Crystals of space group P4/mmm and their calculated net spin moment per atom and density of states near the Fermi level

In a series of CP2K calculations with PBE, the net spin moment per atom and density of states near the Fermi level were determined for 7 crystals of space group P4/mmm, and the table summarizes the outcome.

| crystal | net moment per atom (μB) | DOS within 0.2 eV of the Fermi level (states/eV per atom) |
|---|---|---|
| NbCrSiC | 0.46 | 0.50 |
| MnAlNi6 | 0.68 | 0.81 |
| MgFeCo2 | 1.31 | 0.95 |
| CdFeCo2 | 1.40 | 0.89 |
| Ba2VAlS6 | 0.04 | 0.53 |
| MnFe3 | 1.92 | 1.03 |
| HfVN2 | 0.43 | 0.63 |

As a rule, though not without exceptions, the crystals with a larger net spin moment per atom are also those with a higher density of states near the Fermi level. An exception to the trend appears when NbCrSiC is compared with Ba2VAlS6. The net spin moment per atom of NbCrSiC, 0.46 μB, is larger than that of Ba2VAlS6, 0.04 μB, and still its density of states near the Fermi level is lower, 0.50 states/eV per atom against 0.53 states/eV per atom. At the upper end of the net spin moment per atom values stands MnFe3 with 1.92 μB, and at the lower end stands Ba2VAlS6 with 0.04 μB.